### Fermi velocity and density of states near the Fermi level for crystals that contain platinum

We calculated the Fermi velocity and density of states near the Fermi level of 14 crystals that contain platinum. The method was r2SCAN, and the program was GPAW. The results are in the table. Before these calculations, the structures were relaxed with PBEsol. The mean atomic mass in the table followed directly from each formula.

<table>
<tr><th>crystal</th><th>mean atomic mass (u)</th><th>mean Fermi velocity (×10⁵ m/s)</th><th>DOS within 0.2 eV of the Fermi level (states/eV per atom)</th></tr>
<tr><td>FeCo2Pt (Pmm2)</td><td>92</td><td>2.93</td><td>0.7</td></tr>
<tr><td>VNiPt (Imm2)</td><td>102</td><td>3.83</td><td>0.8</td></tr>
<tr><td>Cu2Pt (I4/mmm)</td><td>107</td><td>8.59</td><td>0.3</td></tr>
<tr><td>AlPt (R-3m)</td><td>111</td><td>10.56</td><td>0.2</td></tr>
<tr><td>FeCoPt2 (Heusler)</td><td>126</td><td>4.50</td><td>0.7</td></tr>
<tr><td>NiPt (CsCl type)</td><td>127</td><td>3.38</td><td>1.4</td></tr>
<tr><td>PtTeSe (P3m1)</td><td>134</td><td>5.21</td><td>0.3</td></tr>
<tr><td>Pt2Si (I4/mmm)</td><td>139</td><td>11.30</td><td>0.2</td></tr>
<tr><td>PtSn2 (fluorite)</td><td>144</td><td>9.63</td><td>0.3</td></tr>
<tr><td>AlPt3 (Cu3Au type)</td><td>153</td><td>4.06</td><td>0.7</td></tr>
<tr><td>NbPt2 (Immm)</td><td>161</td><td>6.57</td><td>0.5</td></tr>
<tr><td>CuHgPt2 (Heusler)</td><td>164</td><td>8.35</td><td>0.2</td></tr>
<tr><td>CuPt2Pb (Heusler)</td><td>165</td><td>7.91</td><td>0.5</td></tr>
<tr><td>AuPt (R-3m)</td><td>196</td><td>7.20</td><td>0.5</td></tr>
</table>

Density of states near the Fermi level and Fermi velocity tended to move in opposite directions. A higher density of states near the Fermi level usually came with a lower Fermi velocity. CuPt2Pb went against this. Its density of states near the Fermi level was higher than that of PtTeSe (0.5 states/eV per atom against 0.3 states/eV per atom). Yet its Fermi velocity was higher: 7.91 ×10⁵ m/s against 5.21 ×10⁵ m/s. Of all the crystals, Pt2Si reached the highest Fermi velocity: 11.30 ×10⁵ m/s. FeCo2Pt had the lowest Fermi velocity: 2.93 ×10⁵ m/s.